Below are 9 crystals of space group Pmm2 with their effective hole mass, minimum direct gap and formation energy, as calculated in VASP with PBEsol. The mean atomic mass is simply derived from the formula, so it does not depend on the calculations.

```
crystal     mean atomic mass (u)  hole mass (mₑ)  minimum direct gap (eV)  formation energy (eV/atom)
ZrHf3S8                     73.6            0.35                    0.667                     −1.3761
CsGeI2Cl                    99.0            0.09                    0.671                     −1.1391
Al5BAs6                     49.6            0.21                    0.807                     −0.2812
TiPbSO2                     63.8            0.24                    0.885                     −1.8347
AlGa5As3P3                  57.8            0.17                    1.252                     −0.3685
AlGaAsP                     50.7            0.21                    1.331                     −0.4203
Zr4SO7                      42.4            1.14                    1.734                     −3.1945
ScZr2AuO6                   52.0            1.76                    1.752                     −2.6810
SrCaTi2O6                   31.9            1.30                    2.238                     −3.2545
```

The minimum direct gap ranges from 0.667 eV for ZrHf3S8 up to 2.238 eV for SrCaTi2O6. There is a rough trend that the mean atomic mass is lower where the minimum direct gap is larger. AlGa5As3P3 and Al5BAs6 do not follow this. The minimum direct gap of AlGa5As3P3 is larger (1.252 eV versus 0.807 eV), but its mean atomic mass of 57.8 u is higher than the 49.6 u of Al5BAs6. Crystals that contain oxygen (4 of them) have a mean minimum direct gap of 1.652 eV, compared with 0.946 eV for the others.